**Minimum direct gaps of crystals of space group R3m that contain oxygen**

Here we look at 6 crystals of space group R3m that contain oxygen. Their minimum direct gaps were calculated in VASP with TASK, and the table below shows the results. Before these calculations, all structures were relaxed with a different method, r2SCAN. The mean atomic mass is included for comparison. It follows from the formula rather than from any calculation.

| crystal | mean atomic mass (u) | minimum direct gap (eV) |
|---|---|---|
| CdO | 64.2 | 0.93 |
| InGaZnO4 | 44.8 | 2.69 |
| ZnO | 40.7 | 2.06 |
| KNbO3 | 36.0 | 4.10 |
| ScZnGaO4 | 34.9 | 3.88 |
| ZnAlGaO4 | 32.3 | 3.52 |

The minimum direct gap is largest for KNbO3, at 4.10 eV, and smallest for CdO, at 0.93 eV. As a rule, though not without exceptions, the crystals whose mean atomic mass is higher are those whose minimum direct gap is smaller. You can see an exception in KNbO3 and ZnAlGaO4: KNbO3 has the higher mean atomic mass of the two, 36.0 u compared with 32.3 u, and still its minimum direct gap (4.10 eV) is larger than that of ZnAlGaO4 (3.52 eV). Grouping the crystals gives the following means for the minimum direct gap: 3.36 eV for the 3 that contain gallium, and 2.36 eV for the remainder.